Below you'll find 15 crystals that contain sulfur with their effective electron mass and minimum direct gap. These are calculated values. The method was PBE, run in VASP.

```
crystal	structure	electron mass (mₑ)	minimum direct gap (eV)
Mo2TeSO12	I4mm	1.471	1.2
Na2P2Te3S3	Cm	1.100	1.2
Y2ZrS2N2	P-6m2	0.670	0.9
TiSn3S8	R-3m	0.628	0.6
Li2S	antifluorite	0.404	4.2
Y4CdAs4S	R3m	0.352	1.5
Yb2SO	P4/mmm	0.350	2.1
SnPb4SeS4	I4mm	0.280	0.4
Mg2ZnCdS4	I-42m	0.211	2.3
Zn2BeTeS2	Imm2	0.204	1.4
Mg2Zn5CdS8	R3m	0.182	1.7
Zn8Se3S5	P3m1	0.137	1.3
Zn4CdSeS4	R3m	0.132	0.7
Zn2HgS3	P6_3mc	0.102	0.6
Zn3CdTe2SeS	Cm	0.082	0.7
```

There is no clear link between minimum direct gap and effective electron mass among these crystals. The minimum direct gap ranges from 0.4 eV for SnPb4SeS4 to 4.2 eV for Li2S.